The table lists densities of states near the Fermi level for 14 crystals of two elements, calculated with PBE in VASP. Before these calculations, all structures were relaxed with LDA. The mean atomic mass is not a result of the calculations, but follows directly from the chemical formula.

| crystal | structure | DOS within 0.2 eV of the Fermi level (states/eV per atom) | mean atomic mass (u) |
|---|---|---|---|
| CoRe3 | P6_3/mmc | 0.876 | 154.39 |
| CrS2 | I-42d | 0.479 | 38.71 |
| NbN | WC type | 0.118 | 53.46 |
| TiSi2 | Cmcm | 0.258 | 34.68 |
| AuPb2 | I4/mcm | 0.361 | 203.79 |
| Co2C | Pnnm | 0.832 | 43.29 |
| NbAs2 | C2/m | 0.097 | 80.92 |
| CoGe | C2/m | 0.523 | 65.78 |
| Ru5Mo | Cm | 0.829 | 100.22 |
| NbO2 | rutile | 0.494 | 41.63 |
| TiMo | Cmmm | 1.075 | 71.91 |
| Cu5Mo | Cm | 0.573 | 68.95 |
| Li2Au | I4/mcm | 0.293 | 70.28 |
| Na2Au | I4/mcm | 0.290 | 80.98 |

In density of states near the Fermi level, the table spans from NbAs2, at 0.097 states/eV per atom, up to TiMo, at 1.075 states/eV per atom. Sorting the crystals by mean atomic mass does not bring any clear order into their densities of states near the Fermi level. The 3 crystals that contain molybdenum have a mean density of states near the Fermi level of 0.826 states/eV per atom, compared with 0.420 states/eV per atom for the others.